Table of maximum shift of a host atom and gap between filled and empty levels: point defects in crystals that contain zinc

The table lists the maximum shift of a host atom and gap between filled and empty levels of 8 point defects in crystals that contain zinc, calculated with PBEsol in the unnamed plane-wave code.

```
crystal      crystal structure                                                                    defect  max. shift of a host atom (Å)  gap between filled and empty levels (eV)
Zn3TeO6                     R3                                Zn vacancy (site 3 of 3), cell of 39 atoms                           0.15                                     0.000
ZnO                   P4_2/mnm  Li interstitial, +3% biaxial strain in the (001) plane, cell of 33 atoms                           0.29                                     0.000
Zn3CdAs8                  C222                As vacancy (next to 2 As, 1 Cd and 1 Zn), cell of 23 atoms                           0.71                                     0.000
ZnCdTe2                  P-4m2                                              Cd vacancy, cell of 31 atoms                           0.30                                     0.000
Zn3CdHg3Te7                R3m                         Zn-on-Hg antisite (site 2 of 3), cell of 42 atoms                           0.18                                     0.047
Mg3ZnSi4N8                  P1                                 N vacancy (site 2 of 8), cell of 31 atoms                           0.14                                     0.070
ZnBe2Cd3Te6                 P1                         Zn-on-Cd antisite (site 1 of 3), cell of 36 atoms                           0.15                                     1.366
MgZnO2                     R3m                                       Mg-on-Zn antisite, cell of 28 atoms                           0.02                                     1.842
```

As the maximum shift of a host atom increases, the gap between filled and empty levels mostly decreases. The Zn-on-Hg antisite in Zn3CdHg3Te7 and the Zn vacancy in Zn3TeO6 run against this tendency: the Zn-on-Hg antisite in Zn3CdHg3Te7 has the larger maximum shift of a host atom (0.18 Å against 0.15 Å), yet its gap between filled and empty levels is larger, 0.047 eV against 0.000 eV.